### Table of net spin moment per atom and Fermi velocity for crystals of space group I4/mmm

Calculations with PW91 in FLEUR gave the net spin moment per atom and Fermi velocity of the 8 crystals of space group I4/mmm listed here. The geometries used here came from an earlier relaxation with PBEsol. The mean atomic mass listed for each crystal followed from its formula and was not computed.

| crystal | net moment per atom (μB) | mean Fermi velocity (×10⁵ m/s) | mean atomic mass (u) |
|---|---|---|---|
| TiAu2 | 0.1 | 2.3 | 147 |
| InCo2Ni | 0.8 | 2.3 | 73 |
| CrNi3 | 0.3 | 2.5 | 57 |
| Co2NiCu | 1.0 | 2.7 | 60 |
| VPd3 | 0.1 | 3.0 | 93 |
| Fe2Ni | 1.8 | 3.6 | 57 |
| FeNi3 | 1.1 | 2.4 | 58 |
| NiCu2Ru | 0.5 | 1.9 | 72 |

Although the mean atomic mass of CrNi3 (57 u) was close to that of FeNi3 (58 u), the net spin moment per atom differed markedly between them, 0.3 μB against 1.1 μB. The crystals with the higher mean atomic mass generally had the smaller net spin moment per atom. Compared with CrNi3, Co2NiCu had a higher mean atomic mass, 60 u against 57 u, but a larger net spin moment per atom, 1.0 μB against 0.3 μB, contrary to the tendency.